# Crystals of three elements, calculated effective electron mass, effective hole mass and minimum direct gap

Below are the effective electron mass, effective hole mass and minimum direct gap of 11 crystals of three elements. The values come from AM05 calculations done in VASP, not from measurement. All structures were first relaxed with PBEsol and then used as they were.

```
crystal	electron mass (mₑ)	hole mass (mₑ)	minimum direct gap (eV)
Si5GeN8 (Cc)	0.53	1.42	4.224
HfSi7C8 (P3m1)	1.24	0.82	1.245
TeH2O3 (P1)	0.87	2.52	3.650
Ga3In2P5 (R3m)	0.12	0.22	0.849
TiSiC2 (P6_3mc)	0.36	0.70	0.993
Si4PbC5 (I-4)	0.34	0.49	2.322
Sc4InN5 (I4/m)	0.56	0.44	1.428
HfSiC2 (P6_3mc)	0.31	0.39	1.050
SnSiO4 (I4_1md)	0.28	1.39	2.470
Hf3Si3N8 (R3)	1.01	1.53	2.734
ZrSi4C5 (I-4)	0.96	1.30	1.942
```

As a rule, the minimum direct gap tends to be larger where the effective hole mass is larger. Against the tendency, the minimum direct gap of HfSi7C8 is smaller than that of Si4PbC5 (1.245 eV against 2.322 eV), even though HfSi7C8 has the larger effective hole mass (0.82 mₑ against 0.49 mₑ).

Splitting the table helps here: 5 crystals contain carbon, with a mean minimum direct gap of 1.510 eV, while the other crystals average 2.559 eV. Si5GeN8 has the largest minimum direct gap in the table, 4.224 eV, and Ga3In2P5 the smallest, 0.849 eV.